# Calculated effective electron mass and effective hole mass for sheets that contain molybdenum

The values in the following table are effective electron mass and effective hole mass for 10 sheets that contain molybdenum, all computed with PBE in VASP 6.6.1.

```
crystal,electron mass (mₑ),hole mass (mₑ)
WMoTe2S2,0.624,4.384
MoSe2,0.529,0.636
ReMoS4,1.254,1.089
WMoSe3S,0.447,0.536
Mo3TeS5,0.485,0.926
WMoTe2SeS,0.683,3.287
Mo2TeSe3,0.630,0.676
WMoSe2S2,0.426,0.512
WMoTe2Se2,0.505,0.662
Mo2TeSeS2,0.671,5.896
```

There is a tendency for effective electron mass and effective hole mass to go up together, with some exceptions. The tendency does not hold for MoSe2 and Mo3TeS5. Although MoSe2 has the larger effective electron mass, 0.529 mₑ compared with 0.485 mₑ, its effective hole mass of 0.636 mₑ is smaller than the 0.926 mₑ of Mo3TeS5. WMoTe2S2 and Mo2TeSe3 have nearly the same effective electron mass (0.624 mₑ and 0.630 mₑ), but their effective hole masses differ clearly, 4.384 mₑ against 0.676 mₑ.